The table below lists the gap between filled and empty levels and maximum atomic spin moment of 7 point defects in crystals that contain selenium, and every value in it was calculated with PBEsol in Quantum ESPRESSO. The structures used here were not relaxed with the same method but had been relaxed beforehand with PBE.

```
crystal,crystal structure,defect,gap between filled and empty levels (eV),max. spin moment of an atom (μB)
Sc2SeC,R3m,"Sc vacancy (7-fold site), cell of 27 atoms",0.05,1.043
GeSeS,Cc,25% Ga,0.00,0.222
GeAsSe,–,"Ge-on-As antisite, sheet, cell of 24 atoms",0.34,0.198
Ge2Se3S,C2,"Br-doped, +2% biaxial strain in the (100) plane, cell of 36 atoms",0.08,0.079
Li4SeS,R-3m,"P-doped, cell of 24 atoms",0.00,0.359
FeTeSe,Pmn2_1,25% Mn,0.00,1.484
GeSe2,Fdd2,16.7% Sb,0.18,0.159
```

In most cases, the crystal with the larger maximum atomic spin moment of a pair is also the one whose gap between filled and empty levels is smaller, so one property tends to fall as the other rises. Not every pair follows the trend, however. The Sc vacancy in Sc2SeC has a larger maximum atomic spin moment than GeSeS with 25% Ga, with 1.043 μB compared with 0.222 μB, but its gap between filled and empty levels of 0.05 eV is larger than the 0.00 eV of GeSeS with 25% Ga. It can also help to split the table into groups. The 4 crystals that contain germanium have a mean maximum atomic spin moment of 0.165 μB, while the rest have a mean of 0.962 μB. Reading down the column, we find that the maximum atomic spin moment is largest for FeTeSe with 25% Mn, at 1.484 μB, and smallest for Br-doped Ge2Se3S, at 0.079 μB.